## Densities of crystals that contain niobium

Below are 11 crystals that contain niobium. Their densities were calculated with rev-vdW-DF2. The program was VASP. The column with the mean atomic mass needs no calculation. The formula determines it.

```json
[
  {"crystal": "Ta3NbC4", "structure": "Pm-3m", "density (g/cm³)": 12.734, "mean atomic mass (u)": 85.5},
  {"crystal": "NbReTe2Se2", "structure": "P2/m", "density (g/cm³)": 8.385, "mean atomic mass (u)": 115.4},
  {"crystal": "NbTlTe2Se2", "structure": "P-6m2", "density (g/cm³)": 7.642, "mean atomic mass (u)": 118.4},
  {"crystal": "NbW2MoTe3S5", "structure": "Pm", "density (g/cm³)": 7.274, "mean atomic mass (u)": 91.6},
  {"crystal": "TaNbSi4", "structure": "P4/mmm", "density (g/cm³)": 7.254, "mean atomic mass (u)": 64.4},
  {"crystal": "NbW3S8", "structure": "Pmm2", "density (g/cm³)": 6.851, "mean atomic mass (u)": 75.1},
  {"crystal": "Nb2PtSnSe8", "structure": "P3m1", "density (g/cm³)": 6.818, "mean atomic mass (u)": 94.3},
  {"crystal": "NbMo3Se8", "structure": "P-6m2", "density (g/cm³)": 6.727, "mean atomic mass (u)": 84.4},
  {"crystal": "NbMoSe3S", "structure": "P3m1", "density (g/cm³)": 6.186, "mean atomic mass (u)": 76.3},
  {"crystal": "NbFeSe2O2", "structure": "P2/m", "density (g/cm³)": 5.785, "mean atomic mass (u)": 56.4},
  {"crystal": "NbCl3O", "structure": "P-42_1m", "density (g/cm³)": 3.130, "mean atomic mass (u)": 43.1}
]
```

No crystal in the table has a density above that of Ta3NbC4, which is 12.734 g/cm³. No crystal has one below that of NbCl3O, which is 3.130 g/cm³. The density and the mean atomic mass tend to rise together. There may be exceptions.

The tendency does not hold for TaNbSi4 and NbMo3Se8. The density of TaNbSi4 is 7.254 g/cm³, that of NbMo3Se8 is 6.727 g/cm³. The mean atomic mass of TaNbSi4 is 64.4 u, that of NbMo3Se8 is 84.4 u, so it is lower for TaNbSi4. Compare NbMo3Se8 with TaNbSi4. NbMo3Se8 has the heavier atoms. But its volume per atom is 20.8 Å³, while that of TaNbSi4 is 14.7 Å³. Because density is mass over volume, the larger volume makes NbMo3Se8 the less dense crystal.